**Computed outward shift of the neighbours and defect formation energy for a set of point defects in crystals that contain zirconium**

We calculate the outward shift of the neighbours and defect formation energy of 10 point defects in crystals that contain zirconium with SevenNet-l3i5, using SevenNet 0.13.0, and collect the results in the table below.

| crystal | crystal structure | defect | mean outward shift of neighbours (Å) | defect formation energy (eV) |
|---|---|---|---|---|
| Zr3HfO8 | Amm2 | Hf-on-Zr antisite (site 1 of 2), cell of 24 atoms | 0.0 | -0.6 |
| Zr2HfTiO8 | I-4 | Hf-on-Zr antisite (4-fold site), cell of 24 atoms | 0.0 | -0.6 |
| ZrN | NiAs type | Zr vacancy, cell of 35 atoms | 0.1 | 0.3 |
| ZrHf2N4 | Pm | Zr-on-Hf antisite (site 4 of 4), cell of 28 atoms | 0.0 | 0.5 |
| ZrTi2C3 | P-3m1 | C vacancy (next to 3 Ti and 3 Zr), cell of 23 atoms | 0.1 | 0.6 |
| ZrHfCN | R3m | C-on-N antisite, cell of 28 atoms | 0.0 | 1.8 |
| Zr2HfMoB8 | Pmmm | Mo-on-Zr antisite (site 1 of 2), cell of 24 atoms | 0.0 | 2.1 |
| ZrHfO4 | P2_1/m | O vacancy (site 1 of 4), cell of 23 atoms | -0.1 | 5.7 |
| Zr3TiO8 | I-42m | O vacancy (3-fold site), cell of 23 atoms | 0.0 | 5.8 |
| ZrHf2TiO8 | Cmmm | Hf vacancy, cell of 23 atoms | 0.4 | 14.9 |

If you sort by outward shift of the neighbours, the defect formation energies come out with no clear pattern. Each defect carries no charge. Atoms that enter or leave the crystal come from or go to the pure elements.